# Formation energy and volume per atom of crystals that contain chromium: Calculated Values

For 8 crystals that contain chromium, the formation energy and volume per atom were calculated with MACE-MPA-0 using MACE, and the table gives the results. The mean atomic mass comes from the chemical formula, not from the calculations.

<table>
<tr><th>crystal</th><th>formation energy (eV/atom)</th><th>mean atomic mass (u)</th><th>volume per atom (Å³)</th></tr>
<tr><td>TiCrCuS4 (Imma)</td><td>−0.91</td><td>42</td><td>17.78</td></tr>
<tr><td>CrAl2FeCo4 (R-3m)</td><td>−0.29</td><td>50</td><td>11.64</td></tr>
<tr><td>CrMo2 (P-3m1)</td><td>0.42</td><td>81</td><td>15.07</td></tr>
<tr><td>NbCr2 (P6_3/mmc)</td><td>−0.03</td><td>66</td><td>14.11</td></tr>
<tr><td>TaCr3Si4 (R3)</td><td>−0.29</td><td>56</td><td>13.49</td></tr>
<tr><td>CrW2MoN4 (P-6m2)</td><td>−0.35</td><td>71</td><td>9.66</td></tr>
<tr><td>CrFeB2 (Pmc2_1)</td><td>−0.39</td><td>32</td><td>8.08</td></tr>
<tr><td>CrFeAs2 (Pmc2_1)</td><td>−0.18</td><td>64</td><td>14.29</td></tr>
</table>

The formation energy ranges from −0.91 eV/atom for TiCrCuS4 to 0.42 eV/atom for CrMo2. In most pairs, the crystal with the higher mean atomic mass also has the higher formation energy. Compare CrW2MoN4 with CrFeAs2: the mean atomic mass is 71 u against 64 u, while the formation energy is −0.35 eV/atom against −0.18 eV/atom, so CrW2MoN4 has the lower formation energy despite the higher mean atomic mass.